The table lists the outward shift of the neighbours and maximum shift of a host atom of 8 point defects in crystals that contain sulfur. All values were calculated with GFN1-xTB in tblite.

```
crystal  crystal structure                                                                        defect  mean outward shift of neighbours (Å)  max. shift of a host atom (Å)
NbSeS                    –                                           Nb vacancy, sheet, cell of 35 atoms                                -0.171                           0.65
PtS               P4_2/mmc         Pt vacancy, +1.5% biaxial strain in the (001) plane, cell of 31 atoms                                -0.212                           0.31
W3MoS8                Pmm2                                     W vacancy (site 2 of 3), cell of 23 atoms                                 0.020                           0.11
Nb3S4               P6_3/m                                     S vacancy (6-fold site), cell of 27 atoms                                -0.071                           0.08
WS2               P6_3/mmc         S vacancy, −1.5% biaxial strain in the (0001) plane, cell of 23 atoms                                -0.052                           0.07
W2SeS3                   –                       Se-on-S antisite (site 2 of 3), sheet, cell of 36 atoms                                 0.000                           0.04
WSeS                     –                                     Se-on-S antisite, sheet, cell of 36 atoms                                 0.001                           0.04
MoSeS               P6_3mc  Se-on-S antisite, +1.5% biaxial strain in the (0001) plane, cell of 24 atoms                                 0.021                           0.02
```

- At the top of the range in maximum shift of a host atom stands the Nb vacancy in NbSeS, with 0.65 Å. At the bottom stands the Se-on-S antisite in MoSeS, with 0.02 Å.
- The maximum shift of a host atom and the outward shift of the neighbours tend to move in opposite directions. A larger maximum shift of a host atom is mostly found with a smaller outward shift of the neighbours.
- One exception is the W vacancy in W3MoS8 compared with the S vacancy in WS2: the W vacancy in W3MoS8 has the larger maximum shift of a host atom of the two (0.11 Å against 0.07 Å), yet its outward shift of the neighbours is larger (0.020 Å against -0.052 Å).
- Averaged over the 4 crystals that contain tungsten, the maximum shift of a host atom is 0.07 Å. Averaged over the others, it is 0.27 Å.